The table below lists the mean nearest-neighbour distance, Young's modulus and Debye temperature I have calculated so far for 9 crystals of two elements, using optB88-vdW in SIESTA 5.4.2.

| crystal | structure | mean nearest-neighbour distance (Å) | Young's modulus (GPa) | elastic Debye temperature (K) |
|---|---|---|---|---|
| NbP | I4_1md | 2.5551 | 255.68 | 522 |
| FeCo | CsCl type | 2.4636 | 208.91 | 458 |
| SnO2 | Pbcn | 2.0825 | 175.72 | 456 |
| Pt3Pb | Cu3Au type | 2.9346 | 126.07 | 202 |
| Mg2Si | antifluorite | 2.7662 | 112.75 | 582 |
| NaCu2 | cubic Laves | 2.6895 | 93.76 | 349 |
| InP | zinc blende | 2.5936 | 77.51 | 287 |
| HgTe | zinc blende | 2.8352 | 32.16 | 126 |
| Cu2O | Pn-3m | 1.8628 | 11.41 | 115 |

I see no clear relation between mean nearest-neighbour distance and Young's modulus in this table. NbP and InP have nearly the same mean nearest-neighbour distance (2.5551 Å and 2.5936 Å), yet their Young's modulus differs clearly, at 255.68 GPa against 77.51 GPa.